The formation energies given here for 18 crystals of space group Pa-3 were obtained by calculation, with PBEsol as the method and VASP as the code. Unlike the other columns, the mean atomic mass comes from the formula of each crystal rather than from the calculations.

| crystal | mean atomic mass (u) | formation energy (eV/atom) |
|---|---|---|
| MnS2 | 40 | −0.61 |
| CoS2 | 41 | −0.52 |
| OsS2 | 85 | −0.51 |
| RhSe2 | 87 | −0.46 |
| IrS2 | 85 | −0.42 |
| CoSe2 | 72 | −0.38 |
| MnSe2 | 71 | −0.36 |
| PdS2 | 57 | −0.30 |
| CuBr | 72 | −0.30 |
| IrSe2 | 117 | −0.29 |
| SiS2 | 31 | −0.28 |
| OsSe2 | 116 | −0.25 |
| BaSb2 | 127 | −0.18 |
| OsTe2 | 148 | −0.12 |
| GeP2 | 45 | 0.02 |
| PtN2 | 74 | 0.19 |
| WAs2 | 111 | 0.58 |
| P2C | 25 | 1.25 |

Among all entries, P2C shows the highest formation energy and MnS2 the lowest formation energy, with values of 1.25 eV/atom and −0.61 eV/atom respectively. The values for formation energy and mean atomic mass appear unrelated in this table. The series CoSe2 −0.38 eV/atom, RhSe2 −0.46 eV/atom, IrSe2 −0.29 eV/atom differs in a single element that descends one group, but along it the formation energy does not move consistently in either direction. For the 6 entries that contain sulfur, the formation energy averages −0.44 eV/atom, compared with −0.03 eV/atom for all other entries.